## Transverse speed of sound and bulk modulus for a set of elemental crystals

Here you find 11 elemental crystals with their transverse speed of sound and bulk modulus, all calculated with vdW-DF-cx using SIESTA.

```
crystal  structure  transverse speed of sound (km/s)  bulk modulus (GPa)
Al             fcc                               3.4               83.06
Ge        P4_32_12                               2.9               62.76
Si        P6_3/mmc                               5.0               88.89
Se          P3_121                               2.1               39.03
Cu             fcc                               2.7              173.08
Ti             fcc                               2.8              118.30
Pd             fcc                               2.0              198.35
Sn        P6_3/mmc                               2.0               40.57
S            Pm-3m                               2.4               92.86
Au             fcc                               1.4              189.03
W              bcc                               2.9              330.07
```

The transverse speed of sound and bulk modulus columns show no clear relation to each other. Of all entries, W has the highest bulk modulus, at 330.07 GPa, and Se the lowest, at 39.03 GPa.